**Calculated densities of states near the Fermi level of crystals of space group Pm that contain iridium**

The 6 crystals of space group Pm that contain iridium in the table below are compared by their densities of states near the Fermi level, which were computed with VASP at the MS2 level. The crystal structures used here had already been relaxed with PBEsol before these calculations were carried out. The mean atomic mass is included for comparison, and it is obtained from the chemical formula rather than from the calculations.

```json
[
  {"crystal": "Pt3IrSi4", "DOS within 0.2 eV of the Fermi level (states/eV per atom)": 0.224, "mean atomic mass (u)": 111.2},
  {"crystal": "CoPtIr2Si4", "DOS within 0.2 eV of the Fermi level (states/eV per atom)": 0.245, "mean atomic mass (u)": 93.8},
  {"crystal": "Pt3IrGe4", "DOS within 0.2 eV of the Fermi level (states/eV per atom)": 0.276, "mean atomic mass (u)": 133.5},
  {"crystal": "Al4Pt3Ir", "DOS within 0.2 eV of the Fermi level (states/eV per atom)": 0.328, "mean atomic mass (u)": 110.7},
  {"crystal": "NiIrSiGe", "DOS within 0.2 eV of the Fermi level (states/eV per atom)": 0.347, "mean atomic mass (u)": 87.9},
  {"crystal": "ZrNb2IrSi4", "DOS within 0.2 eV of the Fermi level (states/eV per atom)": 0.538, "mean atomic mass (u)": 72.7}
]
```

- There is a tendency in the table for a higher density of states near the Fermi level to go together with a lower mean atomic mass, even if not every crystal fits it.
- One exception can be seen when comparing Pt3IrGe4 with Pt3IrSi4. Although Pt3IrGe4 has the higher density of states near the Fermi level (0.276 states/eV per atom against 0.224 states/eV per atom), its mean atomic mass of 133.5 u is higher than that of Pt3IrSi4, which is 111.2 u.
- Of all the crystals in the table, ZrNb2IrSi4 has the highest density of states near the Fermi level at 0.538 states/eV per atom, while Pt3IrSi4 has the lowest density of states near the Fermi level at 0.224 states/eV per atom.